# Films with (010) faces, computed electron affinity, ionisation energy and minimum direct gap

Below are 14 films with (010) faces. For each, electron affinity, ionisation energy and minimum direct gap were calculated with optB88-vdW, using CP2K 2026.2. The structures used here come from a relaxation with PBEsol. That step came first.

| crystal | crystal structure | film | electron affinity (eV) | ionisation energy (eV) | minimum direct gap (eV) |
|---|---|---|---|---|---|
| MgZn3O4(010) | Cm | 8.1 Å | 4.42 | 6.155 | 1.7 |
| Y4InN5(010) | Immm | 4.8 Å | 2.36 | 3.608 | 1.3 |
| LiGaS2(010) | Pna2_1 | 11.8 Å | 3.77 | 6.599 | 2.8 |
| Y2Sc3N5(010) | Immm | 9.3 Å | 3.41 | 3.587 | 0.2 |
| Ga2Se3(010) | Cc | 5.8 Å | 4.24 | 5.650 | 1.5 |
| PdSeS(010) | Pca2_1 | 5.7 Å | 4.56 | 5.417 | 1.0 |
| AlBN2(010) | Cm | 8.2 Å | 2.96 | 4.989 | 2.1 |
| Ge2Sb2Te5(010) | Cm | 6.0 Å | 3.87 | 4.422 | 0.6 |
| TiPdSi2(010) | Pmc2_1 | 4.8 Å | 4.62 | 4.815 | 0.2 |
| ZnCd2Te3(010) | Imm2 | 20.2 Å | 4.00 | 5.230 | 1.2 |
| Al2O3(010) | Pbcn | 7.2 Å | 4.27 | 6.688 | 2.4 |
| BaH2(010) | Pnma | 10.3 Å | 1.31 | 3.886 | 2.6 |
| HfTiO4(010) | Pc | 10.5 Å | 5.06 | 8.236 | 3.3 |
| YSc3InN5(010) | Imm2 | 6.9 Å | 3.24 | 3.998 | 0.9 |

HfTiO4(010) has the largest electron affinity in the table, 5.06 eV. The smallest electron affinity belongs to BaH2(010), with 1.31 eV. A larger electron affinity mostly goes with a higher ionisation energy.

Compare TiPdSi2(010) and LiGaS2(010). For TiPdSi2(010), the electron affinity is 4.62 eV, for LiGaS2(010) it is 3.77 eV. So the electron affinity of TiPdSi2(010) is larger. But the ionisation energy of TiPdSi2(010), 4.815 eV, is lower than that of LiGaS2(010), 6.599 eV. For the 3 crystals that contain oxygen, the electron affinity averages 4.58 eV. For the remaining crystals it averages 3.49 eV.